Calculated volume per atom and density of crystals that contain carbon

For 7 crystals that contain carbon, the volume per atom and density were calculated with PET-MAD-S 1.6 using UPET, and the results are collected in the following table. The mean atomic mass listed in the table is obtained from the formula, not from the calculations. Some of these crystals exist only on paper, and calculations of this kind do not reveal whether they can be made.

| crystal | structure | volume per atom (Å³) | density (g/cm³) | mean atomic mass (u) |
|---|---|---|---|---|
| Sn2C | antifluorite | 20.217 | 6.8 | 83.14 |
| Cd3Sn3B2C2 | P-6m2 | 17.698 | 6.9 | 73.90 |
| NbSiGe2Sn2C2 | P3m1 | 18.972 | 5.8 | 65.96 |
| Zr4SiC3 | P6_3/mmc | 14.768 | 6.0 | 53.63 |
| Zr2CN | P-3m1 | 12.538 | 6.9 | 52.12 |
| Ti2GeSnC2 | P3m1 | 16.731 | 5.1 | 51.85 |
| SnC3 | Imm2 | 10.381 | 6.2 | 38.69 |

The two ends of the range in volume per atom are marked by Sn2C, with 20.217 Å³, and by SnC3, with 10.381 Å³. In these crystals, a larger volume per atom generally goes along with a higher mean atomic mass. Comparing NbSiGe2Sn2C2 with Cd3Sn3B2C2 shows a departure from the tendency: NbSiGe2Sn2C2 has the larger volume per atom (18.972 Å³ versus 17.698 Å³) but the lower mean atomic mass (65.96 u versus 73.90 u).